### Crystals that contain zinc: transverse speed of sound, shear modulus and formation energy

Here are 13 crystals that contain zinc, each with its transverse speed of sound, shear modulus and formation energy. The numbers come from calculations with PET-OMAD-S, run in UPET 0.3.1.

```
crystal                transverse speed of sound (km/s)  shear modulus (GPa)  formation energy (eV/atom)
Mg5ZnSeS5 (P2)                                    2.622                 18.0                       −1.28
Ca4ZnCdN4 (Cmmm)                                  3.163                 40.5                       −0.72
ZnCdSe2 (R3m)                                     1.939                 20.8                       −0.60
Zn2Cd2TeSeS2 (Fmm2)                               1.989                 20.8                       −0.58
ZnPbSeS (R3m)                                     1.635                 19.7                       −0.48
ZnCd3Te2Se2 (Cmm2)                                1.682                 16.2                       −0.47
Zn4Te3Se (P-43m)                                  2.055                 23.9                       −0.46
LuZnSn (half-Heusler)                             1.326                 15.6                       −0.40
ZnSn4Te5 (I4/mmm)                                 1.768                 20.8                       −0.25
VZn3N3 (P6_3/mmc)                                 2.729                 43.0                       −0.24
ZnPtTeSe (P4/mmm)                                 1.832                 32.5                       −0.19
Y3Mg2Zn (P-3m1)                                   2.361                 23.7                       −0.16
Zn2SnPbSb2As2 (Ama2)                              1.796                 20.0                        0.01
```

VZn3N3 has the highest shear modulus in the table. The lowest belongs to LuZnSn. As a rule, the shear modulus is higher where the transverse speed of sound is higher. Mg5ZnSeS5 and ZnPtTeSe break the pattern. The transverse speed of sound of Mg5ZnSeS5, 2.622 km/s, is higher than the 1.832 km/s of ZnPtTeSe. Even so, its shear modulus is lower: 18.0 GPa against 32.5 GPa.